Computed band gap and surface energy for films with (100) faces that contain oxygen

Using GPAW at the LDA level, I obtained the band gap and surface energy for 8 films with (100) faces that contain oxygen, as tabulated below.

```
crystal       crystal structure    film  band gap (eV)  surface energy (J/m²)
NbAlO4(100)                Cmmm   9.5 Å          0.000                  2.594
LaRhO3(100)                Pnma  11.4 Å          0.000                  1.609
SiPbO4(100)              Pmn2_1   4.5 Å          0.000                  1.424
VIrO4(100)                 Cmmm  12.6 Å          0.000                  1.371
TiWO4(100)                I-4m2   7.8 Å          0.000                  1.265
Au4S3O3(100)                 C2  17.1 Å          0.224                  1.231
TiNbO4(100)             P-42_1m   7.0 Å          0.000                  1.122
HfGeO4(100)                Cmmm   6.5 Å          1.801                  1.023
```

In general, the surface energy is lower where the band gap is larger, although the trend is not strict. An exception: Au4S3O3(100) has a larger band gap than TiNbO4(100) (0.224 eV against 0.000 eV), yet its surface energy of 1.231 J/m² is higher than the 1.122 J/m² of TiNbO4(100). I find the highest surface energy for NbAlO4(100) and the lowest for HfGeO4(100), at 2.594 J/m² and 1.023 J/m² respectively.